### Mean nearest-neighbour distance, effective electron mass and density of crystals that contain boron

For 10 crystals that contain boron, mean nearest-neighbour distance, effective electron mass and density were calculated with r2SCAN+rVV10, using VASP. The results are collected below.

| crystal | mean nearest-neighbour distance (Å) | electron mass (mₑ) | density (g/cm³) |
|---|---|---|---|
| B4P3N (Imm2) | 1.6381 | 0.378 | 2.1 |
| B2S3 (R-3c) | 1.8181 | 0.380 | 2.2 |
| B2O3 (R-3c) | 1.3676 | 0.684 | 2.4 |
| AlB2N3 (Fmm2) | 1.5125 | 0.645 | 2.5 |
| LiMgBO3 (C2/c) | 1.6027 | 0.530 | 2.8 |
| ScB2N3 (Fmm2) | 1.5451 | 0.530 | 3.0 |
| Al2B4As3N3 (Amm2) | 1.6966 | 0.604 | 3.3 |
| AlGa2B3As3N3 (P-62m) | 1.8782 | 0.275 | 4.0 |
| InBN2 (P-62m) | 1.6302 | 0.280 | 5.2 |
| Ga2InBN4 (P3m1) | 1.8104 | 0.193 | 6.5 |

- In general, the effective electron mass decreases as the mean nearest-neighbour distance increases, though not in every case.
- Compare B2S3 and InBN2. With 1.8181 Å, the mean nearest-neighbour distance of B2S3 is larger than the 1.6302 Å of InBN2, yet its effective electron mass, 0.380 mₑ, is larger than 0.280 mₑ.
- The largest mean nearest-neighbour distance belongs to AlGa2B3As3N3 with 1.8782 Å, the smallest mean nearest-neighbour distance to B2O3 with 1.3676 Å.